Crystals of space group P-3m1: density and volume per atom

The density and volume per atom listed here for 16 crystals of space group P-3m1 are calculated values (PBE, the unnamed code). The mean atomic mass is not a calculated result but follows from the formula.

<table>
<tr><th>crystal</th><th>density (g/cm³)</th><th>volume per atom (Å³)</th><th>mean atomic mass (u)</th></tr>
<tr><td>Re</td><td>18.46</td><td>16.8</td><td>186.21</td></tr>
<tr><td>Rh3Ir2</td><td>16.07</td><td>14.3</td><td>138.63</td></tr>
<tr><td>Hf7N</td><td>13.03</td><td>20.1</td><td>157.93</td></tr>
<tr><td>Ta3P2</td><td>11.81</td><td>17.0</td><td>120.96</td></tr>
<tr><td>Cu6Ru</td><td>9.22</td><td>12.4</td><td>68.91</td></tr>
<tr><td>Nb3MoTe8</td><td>6.73</td><td>28.7</td><td>116.29</td></tr>
<tr><td>Ga3As2N</td><td>6.38</td><td>16.2</td><td>62.17</td></tr>
<tr><td>Ti3Sb2Se3</td><td>5.59</td><td>23.2</td><td>78.00</td></tr>
<tr><td>Se3O2</td><td>4.97</td><td>18.0</td><td>53.78</td></tr>
<tr><td>Te2Br3</td><td>4.45</td><td>36.9</td><td>98.98</td></tr>
<tr><td>Ba3Br2</td><td>4.32</td><td>44.0</td><td>114.36</td></tr>
<tr><td>Ti2B3</td><td>3.96</td><td>10.8</td><td>25.63</td></tr>
<tr><td>Zn3S5</td><td>3.94</td><td>18.8</td><td>44.55</td></tr>
<tr><td>SrAl2O2</td><td>3.41</td><td>16.9</td><td>34.72</td></tr>
<tr><td>TiO2</td><td>3.26</td><td>13.6</td><td>26.62</td></tr>
<tr><td>Li3S2</td><td>1.78</td><td>15.9</td><td>16.99</td></tr>
</table>

No crystal in the table exceeds Re in density (18.46 g/cm³), and none falls below Li3S2 (1.78 g/cm³). On the whole, the mean atomic mass is higher for crystals whose density is higher. The tendency fails for Ga3As2N compared with Ba3Br2. Its density is higher (6.38 g/cm³ against 4.32 g/cm³), but its mean atomic mass is lower (62.17 u against 114.36 u). More volume per atom makes Ba3Br2 less dense than Ga3As2N even though its atoms are heavier. The volumes per atom are 44.0 Å³ and 16.2 Å³. Likewise, Cu6Ru has a higher density than Te2Br3 (9.22 g/cm³ vs. 4.45 g/cm³), while its mean atomic mass is lower (68.91 u vs. 98.98 u). Although its atoms are heavier, Te2Br3 is less dense than Cu6Ru. The reason is the volume per atom, 36.9 Å³ for Te2Br3 against 12.4 Å³ for Cu6Ru, since density is mean atomic mass over volume per atom.